For this report, the elastic constant C11 and birefringence of 10 crystals that contain oxygen were calculated with PBEsol using VASP, and the results are collected in the following table.

```
crystal    structure  C11 (GPa)  birefringence, extraordinary less ordinary index
Sr2HfSnO6       P4/m     260.06                                              0.01
ZnSnBi2O6         R3     195.06                                             -0.10
YAuO2       P6_3/mmc     177.10                                             -0.14
K4SnO4         P-43m      45.11                                              0.00
Al2GaInO6      P-3m1     319.79                                             -0.07
CaBiAsO6        P312     230.95                                             -0.36
Y2AlGaO6       P-6m2     257.13                                             -0.03
AlNO4         P3_221     104.92                                              0.03
K2TaAsO6       Fm-3m     403.68                                              0.00
Y2O3            R-3c     269.88                                             -0.06
```

The two ends of the range of elastic constant C11 are K2TaAsO6, with the highest elastic constant C11 of 403.68 GPa, and K4SnO4, with the lowest elastic constant C11 of 45.11 GPa. In this table, the elastic constant C11 and the birefringence do not seem to be related in any clear way.